**Data for crystals of space group C2/m: calculated volume per atom, density and formation energy**

This table collects calculated volume per atom, density and formation energy for 16 crystals of space group C2/m. The method throughout is PET-OMat-S, and the program is UPET 0.3.1. Unlike the other columns, the mean atomic mass was not calculated but simply taken from the formula.

```
crystal       mean atomic mass (u)  volume per atom (Å³)  density (g/cm³)  formation energy (eV/atom)
FePt3                        160.3                 14.46           18.406                      -0.152
NbW7                         172.5                 16.39           17.475                      -0.031
TaW2Mo                       161.1                 16.50           16.216                      -0.087
Hf6TaC7                       95.4                 12.31           12.870                      -0.979
Mn2CoIr                       90.3                 11.73           12.774                      -0.035
Ni7Pt                         75.7                 11.47           10.963                      -0.029
Co3Ru                         69.5                 11.63            9.916                       0.145
Ta2Nb5C7                      65.0                 11.38            9.494                      -0.559
Zr4ZnPt                      104.2                 20.29            8.530                      -0.451
HfTi2N3                       52.7                 10.38            8.432                      -1.778
Al3Ir                         68.3                 14.82            7.653                      -0.490
Ga5InN6                       45.6                 10.47            7.237                       0.038
Mn2Al6Cu3Re                   54.1                 13.56            6.620                      -0.222
Ge4SnSe4S                     75.7                 23.32            5.391                      -0.235
Sr2CaMgCu4P4                  51.5                 18.91            4.520                      -0.732
BaZrAl8                       44.4                 20.96            3.520                      -0.141
```

- The density ranges from 3.520 g/cm³ for BaZrAl8 to 18.406 g/cm³ for FePt3.
- Broadly, the density follows the mean atomic mass: a higher mean atomic mass mostly goes with a higher density.
- Ge4SnSe4S and HfTi2N3 show an exception. The mean atomic mass is higher for Ge4SnSe4S (75.7 u, against 52.7 u for HfTi2N3), yet the density of Ge4SnSe4S is lower: 5.391 g/cm³ against 8.432 g/cm³.
- Although the atoms of Ge4SnSe4S are heavier than those of HfTi2N3, Ge4SnSe4S has the lower density. This is because its volume per atom is larger, 23.32 Å³ compared with 10.38 Å³, which more than makes up for the heavier atoms.
- For the 3 crystals that contain aluminium, the mean density comes to 5.931 g/cm³. The remaining crystals give a mean of 10.940 g/cm³.